I used the unnamed code with PBEsol to calculate the volume per atom, density and maximum zone-centre phonon frequency without LO shift for 15 crystals of four elements. The table gives the values I obtained.

```json
[
  {"crystal": "ZnBiAsSe", "structure": "R3m", "volume per atom (Å³)": 28.680, "density (g/cm³)": 6.2, "max. phonon at Γ, no LO shift (cm⁻¹)": 230},
  {"crystal": "Al3GaIn2As6", "structure": "P3m1", "volume per atom (Å³)": 24.505, "density (g/cm³)": 4.7, "max. phonon at Γ, no LO shift (cm⁻¹)": 367},
  {"crystal": "Zn2Cd2TeS3", "structure": "P3m1", "volume per atom (Å³)": 23.911, "density (g/cm³)": 5.0, "max. phonon at Γ, no LO shift (cm⁻¹)": 321},
  {"crystal": "ZrWTe2Se2", "structure": "P2/m", "volume per atom (Å³)": 23.810, "density (g/cm³)": 8.0, "max. phonon at Γ, no LO shift (cm⁻¹)": 256},
  {"crystal": "SrCuTeO", "structure": "Cmcm", "volume per atom (Å³)": 22.281, "density (g/cm³)": 5.5, "max. phonon at Γ, no LO shift (cm⁻¹)": 575},
  {"crystal": "CaGe3Se2S2", "structure": "P4/mmm", "volume per atom (Å³)": 21.387, "density (g/cm³)": 4.7, "max. phonon at Γ, no LO shift (cm⁻¹)": 281},
  {"crystal": "RbKBi2F8", "structure": "P2/m", "volume per atom (Å³)": 17.624, "density (g/cm³)": 5.5, "max. phonon at Γ, no LO shift (cm⁻¹)": 421},
  {"crystal": "Ta3AgPtW3", "structure": "Pmmm", "volume per atom (Å³)": 16.331, "density (g/cm³)": 17.8, "max. phonon at Γ, no LO shift (cm⁻¹)": 212},
  {"crystal": "LaIn2BiO6", "structure": "R32", "volume per atom (Å³)": 13.859, "density (g/cm³)": 8.1, "max. phonon at Γ, no LO shift (cm⁻¹)": 622},
  {"crystal": "TiAlNiRu", "structure": "P4mm", "volume per atom (Å³)": 13.134, "density (g/cm³)": 7.4, "max. phonon at Γ, no LO shift (cm⁻¹)": 411},
  {"crystal": "VWSiC", "structure": "Pmm2", "volume per atom (Å³)": 12.281, "density (g/cm³)": 9.3, "max. phonon at Γ, no LO shift (cm⁻¹)": 701},
  {"crystal": "LuYSc2O6", "structure": "Imm2", "volume per atom (Å³)": 12.207, "density (g/cm³)": 6.1, "max. phonon at Γ, no LO shift (cm⁻¹)": 694},
  {"crystal": "ZrHfCN", "structure": "P4/mmm", "volume per atom (Å³)": 12.044, "density (g/cm³)": 10.2, "max. phonon at Γ, no LO shift (cm⁻¹)": 549},
  {"crystal": "YSc2Ga2N5", "structure": "R-3m", "volume per atom (Å³)": 11.046, "density (g/cm³)": 5.8, "max. phonon at Γ, no LO shift (cm⁻¹)": 639},
  {"crystal": "VWCN", "structure": "R3m", "volume per atom (Å³)": 9.601, "density (g/cm³)": 11.3, "max. phonon at Γ, no LO shift (cm⁻¹)": 751}
]
```

Crystals with a higher maximum zone-centre phonon frequency without LO shift mostly have a smaller volume per atom, though this is a tendency and not a strict rule. An example that breaks the pattern is Al3GaIn2As6 compared with Ta3AgPtW3. Its maximum zone-centre phonon frequency without LO shift (367 cm⁻¹) is higher than that of Ta3AgPtW3 (212 cm⁻¹), and still its volume per atom (24.505 Å³) is larger than the 16.331 Å³ of Ta3AgPtW3.

The volume per atom ranges from 9.601 Å³ for VWCN to 28.680 Å³ for ZnBiAsSe. The 3 crystals that contain selenium have a mean volume per atom of 24.626 Å³, while the others have a mean of 15.735 Å³.